Point defects in crystals that contain rubidium, calculated change in volume per atom and distance to the site's neighbours

Calculations with PET-OMat-S in UPET were performed for 13 point defects in crystals that contain rubidium, and the resulting change in volume per atom and distance to the site's neighbours are collected in the table below.

| crystal | crystal structure | defect | change in volume (%) | mean distance to neighbours (Å) |
|---|---|---|---|---|
| Rb3NbO8 | I-42m | F-doped, cell of 24 atoms | 4.76 | 2.1188 |
| Rb2TeSe4 | C2/m | 16.7% Nb | 2.41 | 2.5640 |
| Rb2Mg2BiSb | P4mm | Na-doped, cell of 24 atoms | 1.44 | 3.1247 |
| RbIn6Ag4 | P-6m2 | 8.33% Hg | 1.17 | 3.0920 |
| Rb2TiCl6 | Fm-3m | Ga-doped, cell of 36 atoms | 0.47 | 2.4025 |
| RbCeSeO | Pmm2 | 12.5% As, +1.2% biaxial strain in the (001) plane | 0.23 | 2.8599 |
| RbBr | rock salt | 12.5% S | -0.10 | 3.4825 |
| RbOs2O6 | Fd-3m | Ru-doped, cell of 36 atoms | -0.28 | 1.9519 |
| RbZnF3 | cubic perovskite | Al-doped, cell of 40 atoms | -0.31 | 1.8598 |
| RbSn2AsBr2 | P-6m2 | S-doped, cell of 24 atoms | -0.46 | 3.2570 |
| Rb2TeS | P3 | Br-doped, cell of 36 atoms | -1.13 | 3.3887 |
| CsRbCl2O6 | R3m | Se-doped, cell of 30 atoms | -1.24 | 1.6973 |
| RbCdF3 | cubic perovskite | Ga-doped, cell of 35 atoms | -2.39 | 1.9614 |

RbBr with 12.5% S is found to have the largest distance to the site's neighbours in the table (3.4825 Å), while Se-doped CsRbCl2O6 has the smallest (1.6973 Å). No consistent connection is found between the distance to the site's neighbours and the change in volume per atom of the crystals listed.